The table below lists the minimum direct gap, electron affinity and ionisation energy of 6 films that contain indium, all calculated with HSE06+D3(BJ) in VASP 6.6.1. The atomic positions and cell shapes had already been relaxed with PBE before the present calculations.

```
crystal          crystal structure   film  minimum direct gap (eV)  electron affinity (eV)  ionisation energy (eV)
GaInSb2(11-20)                P3m1  4.5 Å                    1.950                   3.520                     5.5
GaIn2AsP2(010)                Imm2  8.3 Å                    1.671                   3.756                     5.4
InAs(110)              zinc blende  8.7 Å                    1.399                   3.895                     5.3
In2SbAs(11-20)                 R3m  9.1 Å                    1.215                   3.873                     5.1
GaIn2Sb2As(100)               Imm2  8.9 Å                    1.361                   3.628                     5.0
InSb(110)              zinc blende  7.0 Å                    1.343                   4.106                     5.0
```

Crystals with a larger minimum direct gap tend to have a higher ionisation energy as well, although the trend is not without exceptions. GaIn2Sb2As(100) and In2SbAs(11-20) go against this trend. GaIn2Sb2As(100) has the larger minimum direct gap of the two (1.361 eV against 1.215 eV), yet its ionisation energy, 5.0 eV, is lower than that of In2SbAs(11-20), 5.1 eV. Of the crystals listed, GaInSb2(11-20) has the largest minimum direct gap, 1.950 eV, and In2SbAs(11-20) the smallest, 1.215 eV.